### The density and volume per atom of crystals that contain germanium

Here are the density and volume per atom I calculated for 9 crystals that contain germanium, using r2SCAN as implemented in GPAW. The column with the mean atomic mass needs no calculation, as it is fixed by the formula.

```
crystal        structure  mean atomic mass (u)  density (g/cm³)  volume per atom (Å³)
CoNi2PdSi2Ge2       Pmm2                  60.5            7.853                  12.8
Ge7Sn5                C2                  91.8            6.102                  25.0
GeSn2Se3           P-3m1                  91.2            5.989                  25.3
SiGeSn2O8            I-4                  38.8            6.413                  10.1
AlCo2SiGe2         P-4m2                  53.0            6.280                  14.0
SrGe2          CdI2 type                  77.6            5.078                  25.4
Ge2Sn               Imm2                  88.0            5.486                  26.6
Si3Ge               Fmm2                  39.2            2.961                  22.0
Hf3Ge3N8              C2                  61.8            8.226                  12.5
```

Of all the crystals in the table, Ge2Sn has the largest volume per atom, at 26.6 Å³, while SiGeSn2O8 has the smallest, at 10.1 Å³. The density and the volume per atom broadly run against each other here, so that a higher density usually comes with a smaller volume per atom. Not every pair fits, though. GeSn2Se3 has a density of 5.989 g/cm³ and Si3Ge one of 2.961 g/cm³, so GeSn2Se3 is the one with the higher density, and still its volume per atom of 25.3 Å³ is larger than the 22.0 Å³ of Si3Ge. The higher density of GeSn2Se3 compared with Si3Ge, despite its larger volume per atom, comes down to atomic mass. Its atoms weigh 91.2 u on average, against 39.2 u for Si3Ge, and since density is mean atomic mass over volume per atom, that is the whole explanation. Averaged over the 4 crystals that contain silicon, the volume per atom is 14.7 Å³, compared with 23.0 Å³ for the rest.